## Calculated effective electron mass, formation energy and density of crystals of space group P-4m2

Below are the effective electron mass, formation energy and density of 12 crystals of space group P-4m2. The values are results of r2SCAN calculations carried out with VASP 6.6.1.

| crystal | electron mass (mₑ) | formation energy (eV/atom) | density (g/cm³) |
|---|---|---|---|
| GeSiC2 | 0.30 | -0.02 | 4.7 |
| GaBAs2 | 0.25 | -0.09 | 5.3 |
| GaBP2 | 0.26 | -0.27 | 3.8 |
| AlBP2 | 0.44 | -0.34 | 2.6 |
| GaBN2 | 0.46 | -0.67 | 5.3 |
| ZnCdSe2 | 0.11 | -0.78 | 5.4 |
| Y3AgAs2Te2 | 1.06 | -1.12 | 5.1 |
| AlBN2 | 0.40 | -1.17 | 3.4 |
| TaAsO4 | 0.51 | -1.98 | 8.0 |
| ZrSi3O8 | 0.73 | -3.11 | 2.1 |
| Hf4Ti2SiGeO16 | 1.76 | -3.36 | 7.0 |
| ZrHf3O8 | 1.07 | -3.85 | 9.5 |

There is a tendency for the effective electron mass to be smaller in crystals whose formation energy is higher. GeSiC2 has a higher formation energy than ZnCdSe2 (-0.02 eV/atom against -0.78 eV/atom), but its effective electron mass is larger (0.30 mₑ against 0.11 mₑ).